The elastic constant C44, transverse speed of sound and lattice parameter a of crystals with the zinc-blende structure

The following table presents calculated values of the elastic constant C44, transverse speed of sound and lattice parameter a for 9 crystals with the zinc-blende structure. The calculations were performed in UPET 0.3.1 with PET-OMAD-S.

```
crystal,C44 (GPa),transverse speed of sound (km/s),a (Å)
GaBi,21.9,1.4,6.33
GeSn,32.3,2.1,6.11
GaSb,34.6,2.2,6.11
ZnSe,38.6,2.3,5.64
GaAs,49.1,2.7,5.66
MgS,25.8,2.9,5.65
NbC,69.9,3.0,4.80
GaP,58.8,3.3,5.44
GaN,139.6,4.0,4.50
```

On the whole, the transverse speed of sound is lower where the lattice parameter a is larger. The tendency does not hold for GaAs and ZnSe. The lattice parameter a is 5.66 Å for GaAs and 5.64 Å for ZnSe, but the transverse speed of sound of GaAs, 2.7 km/s, is higher than the 2.3 km/s of ZnSe. The transverse speed of sound ranges from 1.4 km/s for GaBi to 4.0 km/s for GaN. In the sequence GaN 4.0 km/s, GaP 3.3 km/s, GaAs 2.7 km/s, GaSb 2.2 km/s, GaBi 1.4 km/s, where only one element changes down a group, each step brings a fall in the transverse speed of sound.